**Effective electron mass, minimum direct gap and maximum zone-centre phonon frequency without LO shift of crystals of space group I4/mmm**

The following values of effective electron mass, minimum direct gap and maximum zone-centre phonon frequency without LO shift were obtained by calculation for 9 crystals of space group I4/mmm. All calculations used PBEsol as implemented in VASP.

| crystal | electron mass (mₑ) | minimum direct gap (eV) | max. phonon at Γ, no LO shift (cm⁻¹) |
|---|---|---|---|
| Rb2CaH4 | 0.752 | 3.11 | 1176.8 |
| Li3PO4 | 1.054 | 3.41 | 968.5 |
| SrO2 | 0.588 | 2.76 | 936.4 |
| Sc2Al2InN5 | 0.271 | 0.71 | 783.3 |
| Ca2HfO4 | 0.502 | 3.76 | 671.1 |
| Sc2GaN3 | 0.232 | 0.38 | 647.4 |
| Y2In3N5 | 0.173 | 0.65 | 590.2 |
| Bi2SO2 | 0.184 | 1.59 | 455.2 |
| Sr4As2O | 0.243 | 1.13 | 357.1 |

The data show that a higher maximum zone-centre phonon frequency without LO shift is usually found alongside a larger effective electron mass. An exception is found in Sr4As2O and Y2In3N5: the effective electron mass of Sr4As2O is larger (0.243 mₑ against 0.173 mₑ), but its maximum zone-centre phonon frequency without LO shift of 357.1 cm⁻¹ is lower than the 590.2 cm⁻¹ of Y2In3N5. The highest maximum zone-centre phonon frequency without LO shift in the table is that of Rb2CaH4, at 1176.8 cm⁻¹, and the lowest is that of Sr4As2O, at 357.1 cm⁻¹.